Calculated Fermi velocity and density of states near the Fermi level of crystals of space group Immm

The following table gathers calculated Fermi velocity and density of states near the Fermi level for 8 crystals of space group Immm. The calculations were performed in FLEUR MaX-R8.1 at the PBE level. The geometries used here are those obtained from an earlier relaxation with PBEsol. The mean atomic mass requires no calculation, being determined by the composition.

```
crystal	mean Fermi velocity (×10⁵ m/s)	DOS within 0.2 eV of the Fermi level (states/eV per atom)	mean atomic mass (u)
NiRh2	2.747	1.69	88.17
NiRu3	3.466	1.11	90.48
AlCo2Rh	2.558	0.96	61.94
AlRu3	3.230	0.91	82.55
NbWSi2	6.845	0.55	83.23
TiNbSi2	5.262	0.48	49.24
TiTaSi2	5.530	0.48	71.25
AgAu2	12.249	0.26	167.27
```

On the whole, crystals with a higher density of states near the Fermi level have a lower Fermi velocity, though the tendency is not without exceptions. Compare NbWSi2 with TiNbSi2: the density of states near the Fermi level is higher for NbWSi2 (0.55 states/eV per atom, against 0.48 states/eV per atom), whereas the Fermi velocity is higher (6.845 ×10⁵ m/s, against 5.262 ×10⁵ m/s). Of the crystals in the table, AgAu2 has the highest Fermi velocity, at 12.249 ×10⁵ m/s, and AlCo2Rh the lowest, at 2.558 ×10⁵ m/s.